### Point defects in crystals that contain vanadium: density of states near the Fermi level and maximum atomic spin moment

The values in the following table are density of states near the Fermi level and maximum atomic spin moment for 7 point defects in crystals that contain vanadium, all computed with PBE in CP2K. These calculations start from structures relaxed earlier with PBE+D3(BJ).

| crystal | crystal structure | defect | DOS within 0.4 eV of the Fermi level (states/eV per atom) | max. spin moment of an atom (μB) |
|---|---|---|---|---|
| NbVSe4 | P-6m2 | Nb vacancy, cell of 23 atoms | 0.5 | 1.072 |
| NbVW2S8 | Pmm2 | V-on-W antisite (site 2 of 2), cell of 24 atoms | 0.4 | 1.050 |
| VWO4 | P-6m2 | As-doped, cell of 24 atoms | 0.4 | 0.653 |
| TaVSe4 | P-6m2 | V-on-Ta antisite, −0.8% biaxial strain in the (0001) plane, cell of 24 atoms | 0.5 | 1.392 |
| VWSe2S2 | P3m1 | S-on-V antisite, cell of 24 atoms | 0.3 | 0.000 |
| VMoS4 | P-6m2 | Nb-doped, cell of 24 atoms | 0.4 | 0.986 |
| VWS4 | P-6m2 | Ga-doped, cell of 24 atoms | 0.3 | 1.069 |

On the whole, the density of states near the Fermi level rises with the maximum atomic spin moment: where the maximum atomic spin moment is larger, the density of states near the Fermi level is mostly higher too. The tendency does not hold for Ga-doped VWS4 and As-doped VWO4. Although Ga-doped VWS4 has the larger maximum atomic spin moment, 1.069 μB compared with 0.653 μB, its density of states near the Fermi level of 0.3 states/eV per atom is lower than the 0.4 states/eV per atom of As-doped VWO4. Averaged over the 4 crystals that contain tungsten, the maximum atomic spin moment is 0.693 μB. For the rest it is 1.150 μB. The V-on-Ta antisite in TaVSe4 has the largest maximum atomic spin moment here, at 1.392 μB, and the S-on-V antisite in VWSe2S2 the smallest, at 0.000 μB. A pair close in maximum atomic spin moment but not in density of states near the Fermi level is the Nb vacancy in NbVSe4 and Ga-doped VWS4: maximum atomic spin moment 1.072 μB and 1.069 μB, density of states near the Fermi level 0.5 states/eV per atom and 0.3 states/eV per atom.